Here the mean nearest-neighbour distance and surface energy of 7 films with (100) faces are shown. Each value was calculated in UPET 0.3.1, with PET-MAD-S 1.6 as the method.

| crystal | crystal structure | film | mean nearest-neighbour distance (Å) | surface energy (J/m²) |
|---|---|---|---|---|
| SrBrF(100) | P4/nmm | 8.4 Å | 2.6554 | 0.52 |
| Ga3Sb2As(100) | Imm2 | 4.2 Å | 2.4893 | 0.48 |
| YSc2InN4(100) | I4/mmm | 4.6 Å | 2.1847 | 1.05 |
| WMoC(100) | I-4m2 | 6.5 Å | 2.0797 | 2.36 |
| Si2C(100) | Imm2 | 9.7 Å | 1.9268 | 1.79 |
| GeO2(100) | rutile | 8.9 Å | 1.8443 | 1.16 |
| AlB2PN2(100) | Imm2 | 3.8 Å | 1.5226 | 2.39 |

As a rule, crystals with a higher surface energy are seen to have a smaller mean nearest-neighbour distance, although there are exceptions. An exception to this tendency is formed by WMoC(100) and GeO2(100). The surface energy of WMoC(100) is higher (2.36 J/m² against 1.16 J/m²), yet its mean nearest-neighbour distance (2.0797 Å) is larger than that of GeO2(100) (1.8443 Å). The largest mean nearest-neighbour distance in the table is found for SrBrF(100) (2.6554 Å), and the smallest mean nearest-neighbour distance for AlB2PN2(100) (1.5226 Å). If WMoC(100) is compared with AlB2PN2(100), almost equal values of surface energy are found, 2.36 J/m² and 2.39 J/m². The mean nearest-neighbour distance is clearly different, though: 2.0797 Å and 1.5226 Å.